# Table of band gap, effective hole mass and effective electron mass for crystals of four elements

The table lists the band gap, effective hole mass and effective electron mass of 11 crystals of four elements, calculated with GLLB-SC in GPAW 26.7.0. Before the property calculations, each structure was relaxed with r2SCAN.

| crystal | structure | band gap (eV) | hole mass (mₑ) | electron mass (mₑ) |
|---|---|---|---|---|
| ZnCd3Te2Se2 | Cm | 1.110 | 0.2 | 0.086 |
| Cd6TeSe3S2 | Pm | 1.088 | 0.3 | 0.108 |
| Zn3CdHg2S6 | P1 | 1.945 | 0.4 | 0.153 |
| SrMg2AsP | P3m1 | 2.772 | 0.4 | 0.411 |
| CaMg2AsP | P3m1 | 2.778 | 0.4 | 0.424 |
| MgZnSeS | P3m1 | 3.391 | 0.5 | 0.215 |
| Cd4TeSeS2 | Pm | 1.117 | 0.6 | 0.115 |
| ZnAlGaS4 | I-4 | 4.831 | 0.6 | 0.292 |
| RbScHf2O6 | Amm2 | 6.391 | 2.2 | 1.760 |
| Zn2SiSnO6 | R3 | 4.213 | 2.7 | 0.295 |
| NaLiNb2O6 | R3 | 5.721 | 3.2 | 1.589 |

ZnCd3Te2Se2 sits at the bottom of the effective electron mass range with 0.086 mₑ, and RbScHf2O6 at the top with 1.760 mₑ. Across the table, a larger effective electron mass and a larger band gap generally occur together. Exceptions exist. One is CaMg2AsP, whose effective electron mass of 0.424 mₑ is larger than the 0.292 mₑ of ZnAlGaS4, while its band gap of 2.778 eV is smaller than the 4.831 eV of ZnAlGaS4. The same kind of exception is seen for SrMg2AsP relative to MgZnSeS. The effective electron mass of SrMg2AsP is larger at 0.411 mₑ versus 0.215 mₑ, yet its band gap of 2.772 eV is smaller than the 3.391 eV found for MgZnSeS. Averaged over the 3 crystals that contain oxygen, the effective electron mass is 1.215 mₑ, against 0.225 mₑ for the rest.